We look at 9 crystals of space group Cm in this table. The columns hold the volume per atom, band gap and formation energy. Every value was calculated with VASP using PBE.

| crystal | volume per atom (Å³) | band gap (eV) | formation energy (eV/atom) |
|---|---|---|---|
| MgCd5O6 | 16.2 | 0.17 | -1.2718 |
| Si6Ge5C | 19.7 | 0.00 | 0.1738 |
| Y2VGaO7 | 14.8 | 2.80 | -2.8684 |
| Cd6Te5S | 34.4 | 0.43 | -0.4661 |
| Al12SbAs8P3 | 23.3 | 1.36 | -0.4814 |
| Ti7TaSiC3 | 14.9 | 0.00 | -0.4354 |
| MgZn5Te6 | 30.4 | 1.15 | -0.5202 |
| Ga3In3Sb4P2 | 29.6 | 0.00 | -0.1495 |
| Y2ScAlO6 | 14.2 | 3.82 | -3.2926 |

Compare two groups. Group one: the 3 crystals that contain oxygen, with a mean band gap of 2.26 eV. Group two: the rest, with 0.49 eV. Now compare formation energy and band gap. Crystals with a higher formation energy mostly have a smaller band gap. This is a tendency, not a strict rule. The trend does not hold for every pair. Compare Al12SbAs8P3 with MgCd5O6. The formation energy of Al12SbAs8P3 is -0.4814 eV/atom, that of MgCd5O6 is -1.2718 eV/atom. But the band gap of Al12SbAs8P3 is larger, at 1.36 eV against 0.17 eV.

Expect the measured band gap to be larger than the one from PBE. That is the usual case.